The table below lists the minimum direct gap, effective hole mass and density of 10 crystals that contain sulfur. All values were calculated with WC in GPAW 26.7.0.

| crystal | minimum direct gap (eV) | hole mass (mₑ) | density (g/cm³) |
|---|---|---|---|
| CaAl2S4 (spinel) | 2.6 | 1.777 | 2.54 |
| MgAl2S4 (spinel) | 2.5 | 0.805 | 2.61 |
| Al2CdS4 (spinel) | 2.5 | 0.647 | 3.63 |
| CaAlInTe2S2 (C2) | 2.2 | 0.437 | 3.98 |
| MgCd2S3 (P3m1) | 1.5 | 0.390 | 3.99 |
| CsInS2 (I4/mcm) | 2.1 | 0.683 | 4.45 |
| CdS (wurtzite) | 1.1 | 0.311 | 4.86 |
| Zn3CdSe2S2 (P3m1) | 0.7 | 0.318 | 5.00 |
| TaCu3S4 (P-43m) | 2.3 | 0.768 | 5.11 |
| AlInHgTe2S2 (C2) | 0.7 | 0.237 | 5.51 |

In this table, a larger minimum direct gap mostly comes with a lower density. We should read this as a tendency, since not every pair of crystals follows it. TaCu3S4 does not follow this pattern. Its minimum direct gap of 2.3 eV is larger than the 1.5 eV of MgCd2S3, yet its density, 5.11 g/cm³, is higher than that of MgCd2S3 (3.99 g/cm³). On average, the density is 3.65 g/cm³ for the 5 crystals that contain aluminium and 4.68 g/cm³ for all the others.